### Computed electron affinity, minimum direct gap and ionisation energy, films with (110) faces

The following table holds calculated electron affinity, minimum direct gap and ionisation energy for 13 films with (110) faces. We run all calculations with LAK in VASP. We take the structures from an earlier relaxation with LDA.

```
crystal           crystal structure                     film  electron affinity (eV)  minimum direct gap (eV)  ionisation energy (eV)
KNa2TlH4(110)                     –  10 Å, Tl at the surface                   1.510                     2.15                     3.6
KNa2AgH4(110)                     –  10 Å, Ag at the surface                   2.663                     2.94                     4.4
Cd2Pb5Se7(110)                    –  15 Å, Cd at the surface                   4.548                     0.93                     5.0
IrSbS(110)                   Pmn2_1                   12.1 Å                   4.463                     0.54                     5.0
Sn2Pb5Se7(110)                    –  15 Å, Sn at the surface                   4.350                     0.48                     4.8
KNaH2(110)                        –   10 Å, K at the surface                   0.616                     3.58                     4.1
Zn2Ge2BiAs3(110)                  –   8 Å, Bi at the surface                   4.152                     0.80                     4.4
Ge2Pb5Se7(110)                    –  15 Å, Ge at the surface                   4.953                     0.37                     5.1
LuYN2(110)                   P4/mmm                    7.1 Å                   2.462                     0.89                     3.4
RbKNa2H4(110)                     –  10 Å, Rb at the surface                   0.458                     3.13                     3.4
BeSe(110)               zinc blende                    9.0 Å                   3.280                     3.78                     6.3
ZnGeAs2(110)                      –   8 Å, As at the surface                   4.521                     1.17                     5.1
PbSe(110)                         –  15 Å, Pb at the surface                   3.974                     0.54                     4.5
```

In most cases, a higher ionisation energy goes together with a larger electron affinity. One departure is seen for BeSe(110), whose ionisation energy of 6.3 eV is higher than the 5.0 eV of Cd2Pb5Se7(110), while its electron affinity of 3.280 eV is smaller than the 4.548 eV of Cd2Pb5Se7(110). Averaging the ionisation energy gives 3.9 eV over the 4 crystals that contain sodium and 4.8 eV over the others.